### Table of mean nearest-neighbour distance, density and formation energy: crystals that contain copper

We calculated the mean nearest-neighbour distance, density and formation energy of 9 crystals that contain copper with MACE-MPA-0, using MACE 0.3.16. The results are collected in the table. The mean atomic mass in the table is not a result of the calculations. It follows directly from the formula.

| crystal | mean nearest-neighbour distance (Å) | mean atomic mass (u) | density (g/cm³) | formation energy (eV/atom) |
|---|---|---|---|---|
| LuCuSn (P6_3mc) | 2.7489 | 119.08 | 9.520 | -0.5714 |
| Cd4CuAuSn4 (C2) | 2.7642 | 118.50 | 8.119 | 0.0022 |
| Cu2Pt (R32) | 2.6445 | 107.39 | 13.304 | -0.1119 |
| TiCu2AgW (I4mm) | 2.7088 | 93.33 | 10.395 | 0.2177 |
| Mg3CdCu8 (P-4m2) | 2.6220 | 57.81 | 6.560 | -0.1173 |
| BeNiCu2 (P4/mmm) | 2.4165 | 48.70 | 7.580 | -0.0899 |
| Li2InCu (F-43m) | 2.7486 | 48.06 | 4.993 | -0.2200 |
| AlCu (R-3m) | 2.6115 | 45.26 | 5.496 | -0.1266 |
| MgAl3GaCuO8 (R3m) | 1.9455 | 26.18 | 4.346 | -2.5638 |

Of the crystals in the table, Cu2Pt has the highest density (13.304 g/cm³) and MgAl3GaCuO8 the lowest (4.346 g/cm³). There is a tendency for the density to be higher when the mean atomic mass is higher. One exception is LuCuSn. Its mean atomic mass is higher than that of Cu2Pt (119.08 u against 107.39 u), and still its density, at 9.520 g/cm³, is lower than that of Cu2Pt, at 13.304 g/cm³. Density equals mean atomic mass over volume per atom. The atoms of LuCuSn are heavier than those of Cu2Pt, yet each occupies more room (20.769 Å³ against 13.404 Å³), and this is why LuCuSn ends up the less dense of the two. Cd4CuAuSn4 and TiCu2AgW form a further exception. Of the two, Cd4CuAuSn4 has the higher mean atomic mass, 118.50 u versus 93.33 u for TiCu2AgW. Its density, however, is lower: 8.119 g/cm³ for Cd4CuAuSn4 and 10.395 g/cm³ for TiCu2AgW. Why is Cd4CuAuSn4 less dense than TiCu2AgW when its atoms are heavier? Density is the mean atomic mass divided by the volume per atom, and the volume per atom of Cd4CuAuSn4 is 24.235 Å³, compared with 14.909 Å³ for TiCu2AgW. The larger volume more than makes up for the greater mass.

Calculations of this kind do not show whether all of these crystals can be made, and some of them exist only on paper.